Data set: maximum atomic spin moment and volume per atom of crystals that contain vanadium

This table lists the maximum atomic spin moment and volume per atom of 12 crystals that contain vanadium. We calculate all values with PBEsol in VASP 6.6.1.

| crystal | structure | max. spin moment of an atom (μB) | volume per atom (Å³) |
|---|---|---|---|
| KVTeO | Pmm2 | 2.06 | 25.33 |
| V4GaSe8 | F-43m | 1.24 | 19.55 |
| HfVO4 | Pmc2_1 | 1.00 | 17.35 |
| MgVAs | Fmm2 | 0.92 | 16.73 |
| TiVO4 | Pmc2_1 | 0.96 | 15.95 |
| VS2 | Pnnm | 0.93 | 15.54 |
| V5Si3 | P6_3/mcm | 0.10 | 12.87 |
| TaNbV2O8 | C222 | 1.70 | 12.01 |
| TaVBe2P2 | P-6m2 | 0.69 | 11.51 |
| VGaCo2 | Heusler | 0.90 | 11.47 |
| TaVO4 | Pmn2_1 | 1.72 | 10.95 |
| VCr2O6 | Cmmm | 2.25 | 9.45 |

The maximum atomic spin moment varies without any clear dependence on the volume per atom. The mean volume per atom is 11.49 Å³ among the 3 crystals that contain tantalum and 16.03 Å³ among the others. The volume per atom ranges from 9.45 Å³ for VCr2O6 to 25.33 Å³ for KVTeO.